### Table of band gap, formation energy and volume per atom for crystals that contain zirconium

Below are the band gap, formation energy and volume per atom of 7 crystals that contain zirconium. They were calculated with PBE. The program was the unnamed code.

| crystal | structure | band gap (eV) | formation energy (eV/atom) | volume per atom (Å³) |
|---|---|---|---|---|
| Zr4HfO10 | I4/m | 3.366 | -3.354 | 11.13 |
| ZrHfTa2O8 | Pmmm | 0.000 | -2.933 | 12.52 |
| Zr2CN | C2/m | 0.000 | -1.376 | 12.60 |
| Sr4ZrSn3O12 | P4/m | 2.659 | -2.470 | 13.82 |
| ZrTi3W4Si8 | Pm | 0.000 | -0.371 | 14.94 |
| ZrPtSi | half-Heusler | 1.338 | -1.031 | 19.21 |
| ZrHf2SnSe8 | I-42m | 0.442 | -0.884 | 24.53 |

Where the formation energy is higher, the volume per atom is usually larger too. Zr2CN and Sr4ZrSn3O12 form an exception. Zr2CN has the higher formation energy of the two, with -1.376 eV/atom against -2.470 eV/atom. Its volume per atom, however, is smaller, with 12.60 Å³ against 13.82 Å³. 3 crystals in the table contain oxygen. Their mean volume per atom is 12.49 Å³. The mean for the other crystals is 17.82 Å³.

Measured volumes are usually slightly smaller than those from PBE. So the calculated densities are slightly too low.